**Survey of band gap, maximum atomic spin moment and energy above the bulk across single layers**

The band gap, maximum atomic spin moment and energy above the bulk tabulated here were calculated for 6 single layers. The calculations used r2SCAN+D3(BJ) and were run in VASP 6.6.1.

| crystal | band gap (eV) | max. spin moment of an atom (μB) | energy above the bulk (J/m²) |
|---|---|---|---|
| VF4 | 1.23 | 1.010 | 0.23 |
| Ga2NiS4 | 1.16 | 1.386 | 0.29 |
| MnBi2Te4 | 1.08 | 4.378 | 0.31 |
| VSnSe2S2 | 0.00 | 1.311 | 0.35 |
| ZrHfV2Se8 | 0.00 | 1.442 | 0.39 |
| VTe2 | 0.00 | 1.614 | 0.43 |

On balance, a higher energy above the bulk goes with a smaller band gap in this set.